**Density, volume per atom and formation energy of crystals that contain oxygen**

Calculated density, volume per atom and formation energy are tabulated for 9 crystals that contain oxygen. Calculations were done with optB88-vdW in SIESTA 5.4.2. The mean atomic mass column is fixed by composition and is not a result of the calculations.

<table>
<tr><th>crystal</th><th>structure</th><th>density (g/cm³)</th><th>volume per atom (Å³)</th><th>mean atomic mass (u)</th><th>formation energy (eV/atom)</th></tr>
<tr><td>IrO2</td><td>fluorite</td><td>12.3</td><td>10.1</td><td>75</td><td>-0.8016</td></tr>
<tr><td>CuAg3O2</td><td>R-3m</td><td>6.8</td><td>17.2</td><td>70</td><td>-0.2863</td></tr>
<tr><td>Hf2TiNbO8</td><td>Cmm2</td><td>7.2</td><td>12.0</td><td>52</td><td>-3.4674</td></tr>
<tr><td>Ca3SnO</td><td>Pm-3m</td><td>3.8</td><td>22.3</td><td>51</td><td>-1.8978</td></tr>
<tr><td>HfSiO4</td><td>I4_1/amd</td><td>6.8</td><td>11.0</td><td>45</td><td>-3.4268</td></tr>
<tr><td>Ga2NiSnO6</td><td>P-6m2</td><td>5.9</td><td>11.7</td><td>41</td><td>-1.3969</td></tr>
<tr><td>ZrO2</td><td>C2/m</td><td>4.5</td><td>15.1</td><td>41</td><td>-3.7799</td></tr>
<tr><td>Zn2SiO4</td><td>Cmmm</td><td>5.3</td><td>10.0</td><td>32</td><td>-2.0307</td></tr>
<tr><td>LiScO2</td><td>P6_3/mmc</td><td>2.8</td><td>12.7</td><td>21</td><td>-3.1968</td></tr>
</table>

A tendency is seen: as the density rises, the mean atomic mass mostly rises with it. Against this trend, the mean atomic mass of Ga2NiSnO6 (41 u) is lower than that of Ca3SnO (51 u), even though the density of Ga2NiSnO6 (5.9 g/cm³) is higher than that of Ca3SnO (3.8 g/cm³). The density of Ca3SnO is below that of Ga2NiSnO6 in spite of heavier atoms. This follows from the larger volume per atom of Ca3SnO, 22.3 Å³ against 11.7 Å³, since density equals mean atomic mass divided by volume per atom.